### Computed Debye temperature and Poisson's ratio of crystals of four elements

The following table collects the calculated Debye temperature and Poisson's ratio of 11 crystals of four elements. The calculations were carried out in UPET at the PET-OMat-S level.

| crystal | structure | elastic Debye temperature (K) | Poisson's ratio |
|---|---|---|---|
| NbCrWSi6 | I4mm | 630.80 | 0.1980 |
| TaNbMo2P4 | Pmm2 | 517.70 | 0.2429 |
| Li6VPO8 | Pm | 602.94 | 0.2495 |
| VGaPb2O6 | P4/mmm | 429.60 | 0.2857 |
| MgMnW2O8 | P2 | 445.35 | 0.2902 |
| Li2MgSiS4 | Pmn2_1 | 364.96 | 0.3121 |
| CoNiPd2Pt2 | P4mm | 318.34 | 0.3179 |
| CoNi4Cu2Pt | P3m1 | 381.29 | 0.3287 |
| MgHg5Te3Se3 | P3m1 | 142.35 | 0.3418 |
| In3Cu3AgSn | Pmm2 | 197.72 | 0.3529 |
| VZn2AsO7 | C2/m | 378.48 | 0.3736 |

The Debye temperature and the Poisson's ratio tend to move in opposite directions across the table. Of CoNi4Cu2Pt and Li2MgSiS4, it is CoNi4Cu2Pt that has the higher Debye temperature (381.29 K, against 364.96 K for Li2MgSiS4). Its Poisson's ratio, however, is higher: 0.3287 against 0.3121. With respect to the Debye temperature, the extremes are NbCrWSi6 at 630.80 K and MgHg5Te3Se3 at 142.35 K.